# Elastic constants C12 across a set of crystals of three elements

We have now calculated the elastic constants C12 for 10 crystals of three elements, using PET-OMat-S in UPET 0.3.1, and the results are collected in the table. The mean atomic mass needs no calculation, since the formula fixes it.

```
crystal	structure	mean atomic mass (u)	C12 (GPa)
Li2NdSm	Heusler	77	24.9
Mn2ZnAl	P4/mmm	51	39.9
Mg2ZnPd	P4/mmm	55	62.2
GaInSb2	P4/mmm	107	64.9
ScInCu2	Heusler	72	80.0
Au3Pd4Sn2	P-3m1	139	92.6
Al4SiC2	R3m	23	104.4
Sc5C3N	P6_3mc	31	112.0
NiCu2Ir	P3m1	95	158.7
Fe2CoNi	I-4m2	57	188.3
```

The elastic constant C12 and the mean atomic mass don't seem to be connected in any clear way here. The elastic constant C12 is highest for Fe2CoNi and lowest for Li2NdSm, with values of 188.3 GPa and 24.9 GPa.